# Minimum direct gaps of crystals that contain oxygen from calculation

For 9 crystals that contain oxygen, the minimum direct gaps listed here were calculated with revPBE, using Elk. Prior to the calculations, PBEsol was used to relax the crystal structures. Mean atomic masses are taken from the formula rather than from the calculations.

| crystal | structure | mean atomic mass (u) | minimum direct gap (eV) |
|---|---|---|---|
| WO3 | ReO3 type | 58.0 | 1.706 |
| Na2O | antifluorite | 20.7 | 2.157 |
| SnO2 | Fd-3m | 50.2 | 1.727 |
| SiO2 | Fd-3m | 20.0 | 5.619 |
| SnO2 | P4_2/nmc | 50.2 | 1.124 |
| ZrHf3O8 | P-42m | 62.9 | 4.578 |
| TiO2 | P4_2/nmc | 26.6 | 2.518 |
| HfO2 | P4_2/nmc | 70.2 | 4.866 |
| GeTeO4 | Cmmm | 44.0 | 1.695 |

With 5.619 eV, SiO2 has the largest minimum direct gap in the table, and SnO2 (P4_2/nmc) has the smallest, at 1.124 eV. Within this set, knowing the minimum direct gap gives no clear indication of the mean atomic mass.